The values of band gaps shown here for 14 crystals that contain selenium were obtained from calculations with r2SCANh, run in VASP 6.6.1. Structural relaxation was carried out in advance with PBE, and the values were calculated for those structures. The mean atomic mass is not a result of the calculations, but follows directly from the chemical formula.

| crystal | structure | band gap (eV) | mean atomic mass (u) |
|---|---|---|---|
| Sr3CaSe4 | Cmmm | 3.2 | 77.35 |
| MgZnSeS | Pmm2 | 3.1 | 50.18 |
| LaCuSeO | P4/nmm | 2.7 | 74.36 |
| Sc2PbSe4 | Pnma | 2.1 | 87.57 |
| ZnCd3SeS3 | Amm2 | 2.1 | 72.22 |
| Zn2Cd2SeS3 | Amm2 | 2.1 | 66.34 |
| Cd4SeS3 | Amm2 | 1.8 | 78.10 |
| Pb2TeSe | P3m1 | 1.8 | 155.24 |
| MgCd2Se2S | P-3m1 | 1.4 | 73.19 |
| MgPb2Se2S | P-3m1 | 1.3 | 104.78 |
| In2Se3 | Imm2 | 1.1 | 93.31 |
| ZnHgSeS | P3m1 | 0.8 | 94.25 |
| Hg4TeSe3 | P-43m | 0.3 | 145.86 |
| CdHg4Se5 | I-4m2 | 0.2 | 130.96 |

In band gap, the table spans from CdHg4Se5, at 0.2 eV, up to Sr3CaSe4, at 3.2 eV. As a rule, though not without exceptions, the band gap is smaller for crystals whose mean atomic mass is higher. A departure from this pattern is seen for Sr3CaSe4 and Zn2Cd2SeS3. Their mean atomic masses are 77.35 u and 66.34 u, so Sr3CaSe4 has the higher mean atomic mass, but the band gaps are 3.2 eV and 2.1 eV, so the band gap of Sr3CaSe4 is larger. Although the mean atomic mass of Sr3CaSe4 (77.35 u) is close to that of Cd4SeS3 (78.10 u), the two differ noticeably in band gap, with 3.2 eV against 1.8 eV.

It should be kept in mind that these calculations say nothing about whether each crystal can actually be made. Some of them are known only on paper.